Calculations with SevenNet-l3i5+D3(BJ) in SevenNet 0.13.0 provided the outward shift of the neighbours, maximum shift of a host atom and defect formation energy of the 10 point defects in crystals that contain sulfur collected in the following table.

| crystal | crystal structure | defect | mean outward shift of neighbours (Å) | max. shift of a host atom (Å) | defect formation energy (eV) |
|---|---|---|---|---|---|
| Al2CS | Cm | Al vacancy (3-fold site), −1.6% biaxial strain in the (11-20) plane, cell of 31 atoms | 0.67 | 0.80 | 6.67 |
| Hf2Se3S | P3m1 | Hf vacancy (next to 3 S and 3 Se), cell of 23 atoms | 0.24 | 1.18 | 6.61 |
| TiSn2Se5S | P3m1 | Ti vacancy, cell of 35 atoms | −0.06 | 0.35 | 5.30 |
| WMo3S8 | Pmm2 | Mo vacancy (site 2 of 3), cell of 23 atoms | −0.05 | 0.06 | 5.03 |
| ZnIn2S4 | R3m | Zn vacancy, cell of 27 atoms | −0.11 | 0.16 | 4.02 |
| Mo4Se7S | P3m1 | Mo vacancy (site 1 of 4), cell of 35 atoms | −0.08 | 0.09 | 3.56 |
| Sn2SeS3 | P3m1 | Sn vacancy (next to 3 S and 3 Se), cell of 23 atoms | −0.03 | 1.05 | 2.81 |
| AlGaAg2S4 | I-4 | S vacancy, cell of 31 atoms | −0.69 | 1.14 | 2.68 |
| SbAsTe2S | – | S-on-As antisite, sheet, cell of 35 atoms | 0.06 | 0.54 | 0.26 |
| Hf2TiS6 | P-3m1 | Hf-on-Ti antisite, cell of 36 atoms | 0.08 | 0.08 | −0.97 |

The defect formation energy does not follow the maximum shift of a host atom in any recognizable way across the crystals listed.

All defects considered are neutral, with energies given relative to the pure elements as the source and sink of atoms.